**Density and lattice parameter c of crystals of space group P2_1/c**

Calculations with HSE06 in VASP supply the density and lattice parameter c of 7 crystals of space group P2_1/c, which the following table sets side by side. Unlike the other columns, the mean atomic mass needs no calculation beyond the formula itself.

| crystal | density (g/cm³) | mean atomic mass (u) | c (Å) |
|---|---|---|---|
| MgAs4 | 4.6 | 64.8 | 8.03 |
| MgAs2P2 | 3.6 | 47.2 | 7.78 |
| AgPbAsS3 | 5.6 | 81.0 | 7.54 |
| MgP4 | 2.5 | 29.6 | 7.53 |
| ZrO2 | 5.8 | 41.1 | 5.32 |
| HfO2 | 10.3 | 70.2 | 5.27 |
| TaNO | 11.0 | 70.3 | 5.17 |

Crystals with a higher density mostly have a smaller lattice parameter c. With a density of 4.6 g/cm³, MgAs4 outranks MgP4 at 2.5 g/cm³. Its lattice parameter c, however, comes out larger: 8.03 Å for MgAs4 against 7.53 Å for MgP4.